# Distance to the site's neighbours, change in volume per atom and maximum gap near the Fermi level of point defects in crystals that contain indium

The following table holds calculated distance to the site's neighbours, change in volume per atom and maximum gap near the Fermi level for 9 point defects in crystals that contain indium. We run all calculations with r2SCAN in the unnamed code.

```
crystal      crystal structure                      defect  mean distance to neighbours (Å)  change in volume (%)  max. gap near the Fermi level (eV)
InGaZnO4                   R3m  Co-doped, cell of 28 atoms                           1.9838                 -3.51                               1.656
Sc3InN4                   C2/m  Al-doped, cell of 48 atoms                           2.1684                 -1.46                               1.133
Al5In3N8                    Pm  Ti-doped, cell of 32 atoms                           2.0164                 -1.12                               2.186
InN                   wurtzite  Ru-doped, cell of 48 atoms                           1.9672                 -0.39                               0.321
InCuSiSe4                  I-4  Ga-doped, cell of 35 atoms                           2.4120                  0.22                               1.441
YScIn2N4                  R-3m  Hf-doped, cell of 32 atoms                           2.2492                  0.31                               2.262
YSc4InN6                    Cm  Sn-doped, cell of 24 atoms                           2.2698                  0.43                               1.274
Ga4In3As2P5                 Cm  Se-doped, cell of 28 atoms                           2.6059                  1.05                               1.067
ScAl2InN4                  I-4   Y-doped, cell of 32 atoms                           2.2177                  1.51                               2.662
```

In most cases, a larger distance to the site's neighbours goes together with a larger change in volume per atom. One departure is seen for Ga-doped InCuSiSe4, whose distance to the site's neighbours of 2.4120 Å is larger than the 2.2177 Å of Y-doped ScAl2InN4, while its change in volume per atom of 0.22 % is smaller than the 1.51 % of Y-doped ScAl2InN4. Co-doped InGaZnO4 and Ru-doped InN show that a similar distance to the site's neighbours (1.9838 Å and 1.9672 Å) can go with clearly different changes in volume per atom (-3.51 % and -0.39 %). Y-doped ScAl2InN4 shows the largest change in volume per atom in the table, at 1.51 %, while Co-doped InGaZnO4 has the smallest, at -3.51 %.